Crystals of four elements: shear modulus, mean nearest-neighbour distance, Debye temperature and longitudinal speed of sound

We collect here the shear modulus, mean nearest-neighbour distance, Debye temperature and longitudinal speed of sound of 16 crystals of four elements. GFN1-xTB calculations in tblite 0.8.0 provide every value.

```
crystal	shear modulus (GPa)	mean nearest-neighbour distance (Å)	elastic Debye temperature (K)	longitudinal speed of sound (km/s)
Al5B2As5P2 (R3m)	24	2.253	318.58	5.635
Ga2InBAs4 (P3m1)	26	2.328	264.81	4.460
Al6Ga2As7P (Cm)	30	2.412	321.77	5.099
Al5Ga3As7P (Cm)	30	2.417	315.95	4.983
Al5InAs2P4 (Cm)	30	2.407	357.32	5.679
Al5Ga2As6P (Cm)	30	2.413	323.39	5.094
Al2Ga4As5P (C222)	31	2.439	305.83	4.783
Al3GaAs3P (R3m)	31	2.411	337.82	5.276
Ga3InAs2P2 (Fmm2)	32	2.446	299.93	4.802
AlGa2In2P5 (C222)	33	2.439	337.19	5.460
Al6SbAsP4 (Cm)	33	2.388	390.10	6.091
AlGa3In2P6 (Pm)	33	2.430	340.62	5.466
Al5GaAs3P3 (P31m)	33	2.392	377.14	5.808
AlGaAsP (I2_12_12_1)	34	2.404	353.17	5.406
Al4Ga3As3P4 (R3m)	35	2.407	367.91	5.601
Ga3InSbN3 (Pmm2)	39	2.133	326.36	4.774
```

A higher Debye temperature usually goes with a higher longitudinal speed of sound, although the trend is not strict. Al3GaAs3P and Al5B2As5P2 run against this trend: Al3GaAs3P has the higher Debye temperature (337.82 K against 318.58 K), yet its longitudinal speed of sound is lower, 5.276 km/s against 5.635 km/s. A further exception involves Ga3InSbN3 and Al5Ga3As7P. The Debye temperature of Ga3InSbN3 is higher than that of Al5Ga3As7P (326.36 K versus 315.95 K), but the longitudinal speed of sound of Ga3InSbN3, at 4.774 km/s, is lower than the 4.983 km/s of Al5Ga3As7P.